**Crystals of space group P4/mmm: formation energy and mean nearest-neighbour distance**

The table lists the formation energy and mean nearest-neighbour distance of 14 crystals of space group P4/mmm, calculated with r2SCAN in VASP 6.6.1.

<table>
<tr><th>crystal</th><th>formation energy (eV/atom)</th><th>mean nearest-neighbour distance (Å)</th></tr>
<tr><td>CdSnTeS</td><td>−0.33</td><td>2.879</td></tr>
<tr><td>Mg3Ag2P2Te</td><td>−0.36</td><td>2.804</td></tr>
<tr><td>GaInB2As4</td><td>0.77</td><td>2.490</td></tr>
<tr><td>Na2Mg3P2S</td><td>−0.70</td><td>2.617</td></tr>
<tr><td>La2HfPbO6</td><td>−2.66</td><td>2.254</td></tr>
<tr><td>Sr2TiPbO6</td><td>−2.63</td><td>2.149</td></tr>
<tr><td>Ca2IrSnO6</td><td>−1.99</td><td>2.141</td></tr>
<tr><td>CuPbPF</td><td>−0.67</td><td>2.292</td></tr>
<tr><td>LuNbPb2O6</td><td>−2.42</td><td>2.178</td></tr>
<tr><td>Ba3ZrNb2O9</td><td>−3.32</td><td>2.227</td></tr>
<tr><td>Y2Ga8Co</td><td>−0.50</td><td>2.733</td></tr>
<tr><td>PdIr</td><td>0.19</td><td>2.734</td></tr>
<tr><td>Ca2Ni2O5</td><td>−1.97</td><td>2.003</td></tr>
<tr><td>TiNbAl2</td><td>−0.41</td><td>2.821</td></tr>
</table>

A larger mean nearest-neighbour distance tends to go with a higher formation energy. La2HfPbO6 breaks the pattern relative to Ca2Ni2O5. Its mean nearest-neighbour distance is larger (2.254 Å against 2.003 Å), and still its formation energy is lower (−2.66 eV/atom against −1.97 eV/atom). TiNbAl2 and GaInB2As4 also break the tendency: TiNbAl2 has the larger mean nearest-neighbour distance (2.821 Å against 2.490 Å), yet its formation energy is lower than that of GaInB2As4 (−0.41 eV/atom against 0.77 eV/atom).